The table below lists maximum zone-centre phonon frequency without LO shift and lattice parameter a for 9 crystals of space group P-3m1. All values were calculated with PW91 in SIESTA 5.4.2.

\begin{tabular}{lrr}
\hline
crystal & max. phonon at Γ, no LO shift (cm⁻¹) & a (Å) \\
\hline
RbAgCl2 & 170.87 & 4.233 \\
Mg3As2 & 291.07 & 4.323 \\
MgHg2N2 & 385.81 & 3.463 \\
Si2Ge & 485.69 & 3.952 \\
Sc2BN3 & 736.42 & 3.028 \\
Mg3Bi2 & 237.27 & 4.734 \\
Ca2HN & 760.09 & 3.506 \\
KAgBr2 & 141.49 & 4.365 \\
La2O3 & 434.56 & 3.955 \\
\hline
\end{tabular}

Maximum zone-centre phonon frequency without LO shift and lattice parameter a mostly move in opposite directions. Where the maximum zone-centre phonon frequency without LO shift is higher, the lattice parameter a is usually smaller. Si2Ge is one case that doesn't fit. Its maximum zone-centre phonon frequency without LO shift of 485.69 cm⁻¹ is higher than the 385.81 cm⁻¹ of MgHg2N2. Its lattice parameter a of 3.952 Å is larger than the 3.463 Å of MgHg2N2.

The 3 crystals that contain nitrogen have a mean maximum zone-centre phonon frequency without LO shift of 627.44 cm⁻¹. The others average 293.49 cm⁻¹. The highest maximum zone-centre phonon frequency without LO shift belongs to Ca2HN, with 760.09 cm⁻¹. The lowest belongs to KAgBr2, with 141.49 cm⁻¹.